Calculated formation energy and lattice parameter c of crystals of space group P312 that contain tungsten

This table covers 8 crystals of space group P312 that contain tungsten. For each crystal it gives the formation energy and lattice parameter c. The values come from calculations with MACE-MPA-0, run in MACE. Whether each of these crystals can be made is not shown by these calculations. Some have so far existed only on paper.

```
crystal    formation energy (eV/atom)   c (Å)
Al7Ir3WMo                      -0.390  8.3928
Al7Ni3WMo                      -0.215  8.3771
TiAl10W                        -0.186  8.8771
Al7Pt3WMo                      -0.442  8.4614
Al10WMo                        -0.201  8.7985
TaAl10W                        -0.176  8.8303
NbAl10W                        -0.210  8.8324
Al7Rh3WMo                      -0.421  8.3599
```

Where the formation energy is higher, the lattice parameter c is usually larger too. Compare Al7Ni3WMo with Al7Pt3WMo. The formation energy is higher for Al7Ni3WMo (-0.215 eV/atom against -0.442 eV/atom). The lattice parameter c is smaller for Al7Ni3WMo (8.3771 Å against 8.4614 Å). This runs against the tendency. Among these crystals, the lattice parameter c is largest for TiAl10W (8.8771 Å). It is smallest for Al7Rh3WMo (8.3599 Å). Consider the 5 crystals that contain molybdenum. Their lattice parameter c has a mean of 8.4779 Å. The other crystals have a mean lattice parameter c of 8.8466 Å.